# Crystals that contain molybdenum: density and maximum atomic spin moment

The table lists the density and maximum atomic spin moment of 19 crystals that contain molybdenum, calculated with LDA in VASP. The mean atomic mass is not a calculated result but follows from the formula.

| crystal | structure | density (g/cm³) | mean atomic mass (u) | max. spin moment of an atom (μB) |
|---|---|---|---|---|
| VMoTe2S2 | P-6m2 | 6.681 | 78 | 0.00 |
| ReMoSe2S2 | P-6m2 | 7.602 | 84 | 0.00 |
| Cr2MoO9 | P4/mmm | 3.962 | 29 | 0.11 |
| AlCo6Mo | P4/mmm | 9.342 | 60 | 0.20 |
| Fe2MoB4 | Immm | 7.479 | 36 | 0.60 |
| CrMoN2 | P-6m2 | 8.285 | 44 | 0.74 |
| AlCo2Mo | Heusler | 8.358 | 60 | 0.74 |
| InMoO4 | Cmmm | 6.477 | 46 | 0.81 |
| RbFeMo2O8 | P-3m1 | 4.130 | 38 | 0.89 |
| Mn5Mo3 | P4/mmm | 9.583 | 70 | 1.31 |
| MoSnO4 | Cmmm | 6.658 | 46 | 1.39 |
| Ga4Fe2WMoGe4 | I-42m | 8.746 | 80 | 1.45 |
| Hf2TiMoO8 | Pmm2 | 8.720 | 52 | 1.50 |
| Hf2WMoO8 | Cmmm | 9.079 | 64 | 1.62 |
| Sr4Cr2WMoO12 | I4/mmm | 6.681 | 46 | 2.08 |
| Ba4Cr2WMoO12 | I4/mmm | 7.684 | 56 | 2.12 |
| MnMoO4 | Cmmm | 6.128 | 36 | 2.13 |
| Cr2WMoPb4O12 | I4/mmm | 9.894 | 70 | 2.33 |
| Mn2MoSnO7 | Cm | 4.935 | 40 | 4.19 |

No clear trend connects maximum atomic spin moment with mean atomic mass in this table. Mean maximum atomic spin moment: 2.54 μB for the 3 crystals that contain manganese, 1.04 μB for the others.